Longitudinal speed of sound and elastic constant C12 computed for crystals of space group P-62m

Below are longitudinal speed of sound and elastic constant C12 of 8 crystals of space group P-62m. All values were calculated with r2SCAN using the unnamed plane-wave code.

```
crystal   longitudinal speed of sound (km/s)  C12 (GPa)
Ta2WN3                                 6.064        266
Fe6Ge2B                                6.049        126
YMgAg                                  3.812         48
TaW2N3                                 6.412        207
YAgGe                                  4.797         49
Mg3ZnIn2                               3.697         38
TaN                                    6.439        218
ThCs2F6                                3.451         36
```

Where the longitudinal speed of sound is higher, the elastic constant C12 is usually higher too. TaW2N3 and Ta2WN3 go against this: TaW2N3 has the higher longitudinal speed of sound (6.412 km/s against 6.064 km/s), yet its elastic constant C12 is lower, 207 GPa against 266 GPa. Mean elastic constant C12: 230 GPa for the 3 entries that contain tantalum, 59 GPa for the rest. Of all entries, Ta2WN3 reaches the highest elastic constant C12 (266 GPa), while ThCs2F6 has the lowest (36 GPa). Similar longitudinal speed of sound does not mean similar elastic constant C12: Ta2WN3 and Fe6Ge2B have 6.064 km/s and 6.049 km/s, yet 266 GPa and 126 GPa.